The following table summarises density of states near the Fermi level and lattice parameter a for 11 crystals of space group P4/mmm that contain nitrogen. The values were computed in VASP 6.6.1 at the AM05 level.

\begin{tabular}{lrr}
\hline
crystal & DOS within 0.2 eV of the Fermi level (states/eV per atom) & a (Å) \\
\hline
TaCrN2 & 0.43 & 3.03 \\
TiTaN2 & 0.44 & 3.04 \\
HfWN2 & 0.50 & 3.10 \\
HfTiCN & 0.28 & 3.11 \\
ZrTiN2 & 0.40 & 3.12 \\
ZrWN2 & 0.51 & 3.12 \\
HfTaCN & 0.31 & 3.15 \\
ZrTaN2 & 0.40 & 3.15 \\
ZrHfN2 & 0.30 & 3.19 \\
ZrHfCN & 0.23 & 3.24 \\
ZrInCN & 0.21 & 3.24 \\
\hline
\end{tabular}

The density of states near the Fermi level and the lattice parameter a tend to move in opposite directions, a higher density of states near the Fermi level usually being accompanied by a smaller lattice parameter a. The tendency does not hold for ZrTaN2 compared with HfTiCN. With density of states near the Fermi level values of 0.40 states/eV per atom and 0.28 states/eV per atom, their lattice parameters a are 3.15 Å and 3.11 Å, so the lattice parameter a of ZrTaN2 is larger. The 6 crystals that contain zirconium have a mean lattice parameter a of 3.18 Å, the others one of 3.09 Å.